## Calculated Fermi velocity, formation energy and volume per atom of crystals with the antifluorite structure

Calculated Fermi velocity, formation energy and volume per atom are given for 8 crystals with the antifluorite structure. The calculations used SCAN and were run in VASP 6.6.1.

| crystal | mean Fermi velocity (×10⁵ m/s) | formation energy (eV/atom) | volume per atom (Å³) |
|---|---|---|---|
| In2Ge | 8.88 | 0.0755 | 26.131 |
| In2Si | 9.05 | 0.2622 | 24.986 |
| In2Pt | 11.79 | -0.6636 | 21.264 |
| Mg2Pt | 9.97 | -0.8016 | 19.631 |
| Hf2Co | 4.16 | -0.1069 | 18.703 |
| Ta2Co | 3.89 | 0.2477 | 16.851 |
| Al2Co | 6.03 | -0.2833 | 14.475 |
| V2Co | 2.58 | 0.3784 | 13.794 |

The volume per atom and the Fermi velocity broadly rise together: a larger volume per atom usually comes with a higher Fermi velocity. In2Ge and In2Pt do not follow this tendency. In2Ge has the larger volume per atom (26.131 Å³ against 21.264 Å³), but its Fermi velocity (8.88 ×10⁵ m/s) is lower than that of In2Pt (11.79 ×10⁵ m/s). Averaged over the 3 crystals that contain indium, the volume per atom is 24.127 Å³, against 16.691 Å³ for the remaining crystals. The largest volume per atom in the table belongs to In2Ge (26.131 Å³), the smallest to V2Co (13.794 Å³).